**Calculated formation energy, mean nearest-neighbour distance and density for crystals that contain zirconium**

For 19 crystals that contain zirconium, the formation energy, mean nearest-neighbour distance and density were calculated with PBE in VASP and collected in the table below. The mean atomic mass came from the formula alone and needed no calculation.

```
crystal      structure  formation energy (eV/atom)  mean atomic mass (u)  mean nearest-neighbour distance (Å)  density (g/cm³)
CaLa2Zr          P-3m1                        0.16                 102.3                                3.440            5.005
Zr2HfW3N6           P3                       -1.01                  83.0                                2.105           11.695
ZrCdCu2        Heusler                       -0.16                  82.7                                2.778            8.318
Zr4Hf4SiCN6       P2/m                       -1.39                  75.2                                2.293            9.673
ZrTi2Pb3S9       P-3m1                       -0.84                  73.1                                2.518            5.118
ZrGeSn3C3          R3m                        0.56                  69.5                                2.269            6.025
ZrAgS2             R3m                       -0.96                  65.8                                2.643            5.569
ZrRuSnPbO6         R3m                       -1.71                  61.4                                2.096            7.389
Ba3Zr2O7        I4/mmm                       -3.21                  58.9                                2.274            5.982
Sr2ZrPbO6       P4/mbm                       -2.50                  57.0                                2.225            6.413
Zr2PN             R-3m                       -1.45                  56.9                                2.408            6.201
ZrTiNb2Si4        Pmmm                       -0.44                  54.7                                2.613            5.620
Zr2Ti2Si3Ge         Pm                       -0.78                  54.4                                2.560            5.392
Zr3HfO8             P2                       -3.46                  48.3                                2.054            6.344
Y3ScZrHfO10         Cm                       -3.56                  46.3                                2.111            5.043
ZrNbGe2O6       P4/mmm                       -1.91                  42.5                                2.174            5.221
ZrNbO4           P-4m2                       -2.87                  41.4                                2.060            6.168
Zr2NbO6         I4/mmm                       -3.02                  41.3                                2.200            6.226
ZrFeO3             R3c                       -2.36                  39.0                                2.074            5.470
```

Crystals with a higher formation energy tended to have a larger mean nearest-neighbour distance as well. Compared with Ba3Zr2O7, Zr2HfW3N6 had a higher formation energy, -1.01 eV/atom against -3.21 eV/atom, but a smaller mean nearest-neighbour distance, 2.105 Å against 2.274 Å, contrary to the tendency. ZrGeSn3C3 showed the highest formation energy in the table (0.56 eV/atom), while the lowest formation energy, -3.56 eV/atom, was found for Y3ScZrHfO10.